## Crystals of three elements: density and Debye temperature

The table lists the density and Debye temperature of 12 crystals of three elements. All values were calculated with PET-MAD-S 1.6 in UPET 0.3.1.

```
crystal	density (g/cm³)	elastic Debye temperature (K)
GeSn2N4 (P2_1/m)	5.691	369
AgWO3 (cubic perovskite)	9.576	444
Zr4W3N7 (C2/m)	10.473	342
ScGaAs2 (R-3m)	5.537	257
Al4PN3 (P-43m)	2.979	828
CaCuN (P6_3/mmc)	4.865	453
W2Si3Ge (Amm2)	10.550	537
Ca2AuN (R3m)	6.011	280
YHfC2 (R-3m)	8.471	479
K8SbP5 (Amm2)	2.225	242
Nb6InPb (Pm-3)	9.588	290
Sc4InN5 (R-3m)	5.261	761
```

- The density spans from 2.225 g/cm³ for K8SbP5 to 10.550 g/cm³ for W2Si3Ge.
- Sorting by density does not sort the Debye temperature in any clear way.
- Among the 3 crystals that contain tungsten, the mean density is 10.200 g/cm³. Among the others it is 5.625 g/cm³.